The values in the following table are substitution energy and change in volume per atom for 11 molybdenum-doped crystals that contain aluminium, all computed with PBEsol in VASP.

```
crystal,crystal structure,defect,substitution energy (eV),change in volume (%)
LaAlO3,R-3c,"Mo-doped, cell of 40 atoms",5.124,2.735
CrAlCo2,Heusler,"Mo-doped, cell of 32 atoms",-0.076,1.441
Al2Fe6C,P4/mmm,"Mo-doped, cell of 36 atoms",1.034,1.435
AlCo,CsCl type,"Mo-doped, cell of 32 atoms",2.032,1.407
Al4CoNiRu2,R-3m,"Mo-doped, cell of 32 atoms",2.343,1.038
Nb3Al,Pm-3n,"Mo-doped, cell of 32 atoms",-0.035,-0.520
NbAlNi2,Heusler,"Mo-doped, cell of 32 atoms",0.970,-0.527
TiTaAl2,Cmmm,"Mo-doped, cell of 36 atoms",0.128,-0.584
TiAl2,I4_1/amd,"Mo-doped, cell of 24 atoms",0.831,-0.703
TiNbAl6,Cmmm,"Mo-doped, cell of 32 atoms",0.345,-0.888
HfAl3,I4/mmm,"Mo-doped, cell of 32 atoms",1.114,-1.534
```

The substitution energy is highest for Mo-doped LaAlO3, with 5.124 eV, and lowest for Mo-doped CrAlCo2, with -0.076 eV. Sorting by substitution energy does not bring the changes in volume per atom into any recognisable order. All defects are taken as neutral. Their energies refer to atoms exchanged with the pure elements.